The table lists the effective hole masses of 14 crystals that contain oxygen, calculated with mBJ in VASP 6.6.1. The crystal structures were relaxed beforehand with PBEsol, a different method from the one used for these values. Only the formula is needed for the mean atomic mass, so it does not depend on the calculations.

| crystal | structure | hole mass (mₑ) | mean atomic mass (u) |
|---|---|---|---|
| Li2FeO4 | Cmcm | 1.899 | 19.1 |
| Si3GeO8 | C2 | 3.528 | 23.7 |
| ScGaSi2O7 | C2 | 2.721 | 25.7 |
| NaCrO2 | C2/m | 2.916 | 26.7 |
| MgNiO2 | R-3m | 2.037 | 28.7 |
| MgGeO3 | Cm | 5.896 | 29.0 |
| TiNi4SiO8 | F-43m | 1.820 | 31.3 |
| ScNbGe2O8 | I-4m2 | 3.238 | 34.3 |
| ZrGe3O8 | C2/m | 1.843 | 36.4 |
| Li2TaNbO6 | R3 | 2.540 | 38.4 |
| ZrTiSn2O6 | P4/mmm | 0.455 | 47.3 |
| Cd4SiGeO8 | P3m1 | 1.775 | 48.5 |
| MgZn2Cd3O6 | Cm | 1.037 | 49.0 |
| ZrSnPb2O6 | I4mm | 0.785 | 72.0 |

Looking at the effective hole mass column, the largest value belongs to MgGeO3 (5.896 mₑ) and the smallest to ZrTiSn2O6 (0.455 mₑ). In most cases, a crystal with a higher mean atomic mass has a smaller effective hole mass. MgGeO3 goes against this tendency. Its mean atomic mass is higher than that of Li2FeO4 (29.0 u against 19.1 u), yet its effective hole mass, 5.896 mₑ, is larger than the 1.899 mₑ of Li2FeO4. Compare ScNbGe2O8 and MgNiO2 as well. The mean atomic mass of ScNbGe2O8 (34.3 u) is higher than that of MgNiO2 (28.7 u), while the effective hole mass of ScNbGe2O8 is larger, with 3.238 mₑ against 2.037 mₑ. For the 3 crystals that contain zirconium, the effective hole mass averages 1.028 mₑ. The other crystals average 2.673 mₑ. The mean atomic mass of MgNiO2 (28.7 u) is close to that of MgGeO3 (29.0 u). Their effective hole mass, however, differs clearly: 2.037 mₑ for MgNiO2, 5.896 mₑ for MgGeO3.